Here the calculated density of states near the Fermi level, surface energy, mean nearest-neighbour distance and work function are shown for 7 films with (001) faces. The values come from PBEsol calculations carried out in VASP 6.6.1.

<table>
<tr><th>crystal</th><th>crystal structure</th><th>film</th><th>DOS within 0.2 eV of the Fermi level (states/eV per atom)</th><th>surface energy (J/m²)</th><th>mean nearest-neighbour distance (Å)</th><th>work function (eV)</th></tr>
<tr><td>Zr(001)</td><td>fcc</td><td>8.9 Å</td><td>1.8</td><td>1.561</td><td>3.06</td><td>4.033</td></tr>
<tr><td>ZrNb(001)</td><td>P2_1/m</td><td>11.3 Å</td><td>1.4</td><td>1.813</td><td>2.78</td><td>3.442</td></tr>
<tr><td>Co(001)</td><td>Fd-3m</td><td>7.5 Å</td><td>1.2</td><td>2.787</td><td>2.30</td><td>4.500</td></tr>
<tr><td>AlCo(001)</td><td>P2_13</td><td>9.1 Å</td><td>1.2</td><td>2.401</td><td>2.36</td><td>4.584</td></tr>
<tr><td>AuO2(001)</td><td>I4_1/amd</td><td>7.1 Å</td><td>1.1</td><td>1.509</td><td>2.09</td><td>6.458</td></tr>
<tr><td>Co2PtSi6(001)</td><td>Immm</td><td>17.1 Å</td><td>0.4</td><td>1.990</td><td>2.31</td><td>4.965</td></tr>
<tr><td>AlAu2(001)</td><td>I4/mmm</td><td>17.4 Å</td><td>0.3</td><td>1.489</td><td>2.72</td><td>4.960</td></tr>
</table>

As a general tendency, the work function and the density of states near the Fermi level move in opposite directions: crystals whose work function is larger usually have a lower density of states near the Fermi level. AlAu2(001) and AuO2(001) are one counterexample. The work function of AuO2(001) (6.458 eV) is larger than that of AlAu2(001) (4.960 eV), but the density of states near the Fermi level of AuO2(001) (1.1 states/eV per atom) is higher than that of AlAu2(001) (0.3 states/eV per atom). The density of states near the Fermi level ranges from 0.3 states/eV per atom for AlAu2(001) to 1.8 states/eV per atom for Zr(001).